For 11 crystals that contain selenium, the minimum direct gaps were calculated with PBEsol+D3(BJ) in PySCF 2.15.1. The results are given below. Geometries come from a prior relaxation with PBE+D3(BJ). Mean atomic masses are taken from the chemical formulas, not from the calculations.

| crystal | structure | mean atomic mass (u) | minimum direct gap (eV) |
|---|---|---|---|
| In8Se5S3 | P3m1 | 88.1 | 0.2 |
| In2SeS | P3m1 | 85.2 | 0.4 |
| In4SeS3 | P3m1 | 79.3 | 0.5 |
| Bi4Te3Se2S | Pm | 140.9 | 0.6 |
| GaSe | P-6m2 | 74.3 | 0.6 |
| GaSe | P6_3/mmc | 74.3 | 0.7 |
| SnSeS | P2/m | 76.6 | 0.9 |
| SnSeS | P3m1 | 76.6 | 1.1 |
| Ga4SeS3 | P3m1 | 56.8 | 1.2 |
| ZnSe | P4/nmm | 72.2 | 1.5 |
| Al2SeS | P3m1 | 41.2 | 2.3 |

As a rule, the mean atomic mass falls as the minimum direct gap rises, although individual crystals deviate. One exception is Bi4Te3Se2S compared with In2SeS. Its minimum direct gap of 0.6 eV exceeds the 0.4 eV of In2SeS, while its mean atomic mass of 140.9 u is higher than the 85.2 u of In2SeS. The 3 crystals that contain indium have a mean minimum direct gap of 0.4 eV, against 1.1 eV for the others.